**Maximum gap near the Fermi level and maximum atomic spin moment for a set of point defects in crystals that contain oxygen**

For 8 point defects in crystals that contain oxygen, the maximum gap near the Fermi level and maximum atomic spin moment were calculated with DD-PBE0 using VASP, and the results are collected in the table below. Structural relaxation had been carried out beforehand with r2SCAN, and the resulting structures were used without further change.

| crystal | crystal structure | defect | max. gap near the Fermi level (eV) | max. spin moment of an atom (μB) |
|---|---|---|---|---|
| Sr3AlO4F | I4/mcm | K-doped, cell of 36 atoms | 6.02 | 0.1 |
| AlAgSiO4 | I-4 | Ga-doped, cell of 35 atoms | 3.97 | 0.1 |
| HfO2 | Pca2_1 | H-doped, cell of 24 atoms | 3.83 | 0.2 |
| CaO | rock salt | As-doped, cell of 32 atoms | 3.64 | 0.4 |
| Zr3TiO8 | I-42m | Bi-doped, cell of 24 atoms | 2.55 | 0.2 |
| ZnO | rock salt | Zn vacancy, cell of 31 atoms | 2.01 | 0.1 |
| Pt2Bi2O7 | Fd-3m | Cr-doped, cell of 44 atoms | 1.27 | 2.5 |
| Ni2SiO4 | spinel | 12.5% C | 1.23 | 1.7 |

The maximum gap near the Fermi level and the maximum atomic spin moment tend to move in opposite directions: crystals with a larger maximum gap near the Fermi level mostly show a smaller maximum atomic spin moment. The tendency does not hold for H-doped HfO2 and the Zn vacancy in ZnO. The maximum gap near the Fermi level is 3.83 eV for H-doped HfO2 and 2.01 eV for the Zn vacancy in ZnO, but the maximum atomic spin moment of H-doped HfO2, 0.2 μB, is larger than the 0.1 μB of the Zn vacancy in ZnO. The largest maximum gap near the Fermi level in the table belongs to K-doped Sr3AlO4F, at 6.02 eV, while the smallest is that of Ni2SiO4 with 12.5% C, at 1.23 eV.